The table below lists the volume per atom, Poisson's ratio, transverse speed of sound and longitudinal speed of sound of 10 crystals of two elements, calculated with PBE+D4 in CP2K.

```
crystal            volume per atom (Å³)  Poisson's ratio  transverse speed of sound (km/s)  longitudinal speed of sound (km/s)
SiC (wurtzite)                     10.3             0.16                              7.75                               12.17
SiC (R-3m)                         10.9             0.17                              7.46                               11.79
AlP (wurtzite)                     20.3             0.27                              4.46                                7.96
InN (rock salt)                    12.9             0.25                              3.51                                6.06
InP (rock salt)                    20.6             0.29                              2.66                                4.85
InP (wurtzite)                     25.8             0.30                              2.56                                4.75
CdS (zinc blende)                  25.6             0.37                              1.85                                4.10
CuI (wurtzite)                     27.6             0.35                              1.60                                3.34
CuCl (wurtzite)                    19.2             0.41                              1.53                                3.93
InBi (Pmmn)                        29.7             0.33                              1.43                                2.84
```

There is a general tendency for the longitudinal speed of sound to fall as the volume per atom rises, though not in every case. This does not hold for InP (rock salt) and CuCl. Although InP (rock salt) has a larger volume per atom, 20.6 Å³ against 19.2 Å³, its longitudinal speed of sound of 4.85 km/s is higher than the 3.93 km/s of CuCl. The smallest volume per atom belongs to SiC (wurtzite), at 10.3 Å³. The largest belongs to InBi, at 29.7 Å³.